Below are volume per atom, minimum optical phonon frequency and density of states near the Fermi level of 9 crystals of space group Pmm2, calculated with PBEsol using the unnamed plane-wave code. Unlike the other columns, the mean atomic mass needs no calculation beyond the formula.

```
crystal,mean atomic mass (u),volume per atom (Å³),min. optical phonon at Γ (cm⁻¹),DOS within 0.2 eV of the Fermi level (states/eV per atom)
AlGa3Bi3P,111.76,28.46,27.8,0.081
Ag3Sb,111.34,18.85,59.4,0.278
TaWAs2,128.66,16.43,74.8,0.411
AgPtMo2,123.71,15.24,89.2,0.584
AlCuRu2,73.17,13.12,98.4,0.927
TaWN2,98.20,10.33,142.6,0.385
TaW2MoC4,86.58,10.49,153.1,0.357
TiWC2,63.93,10.41,153.6,0.837
Nb3MoN4,53.84,10.28,177.3,0.240
```

As a rule, the entries with a larger volume per atom are those with a lower minimum optical phonon frequency. TaW2MoC4 and TaWN2 go against this: TaW2MoC4 has the larger volume per atom of the two (10.49 Å³ against 10.33 Å³), yet its minimum optical phonon frequency is higher, 153.1 cm⁻¹ against 142.6 cm⁻¹. The minimum optical phonon frequency is highest for Nb3MoN4 and lowest for AlGa3Bi3P, at 177.3 cm⁻¹ and 27.8 cm⁻¹ respectively.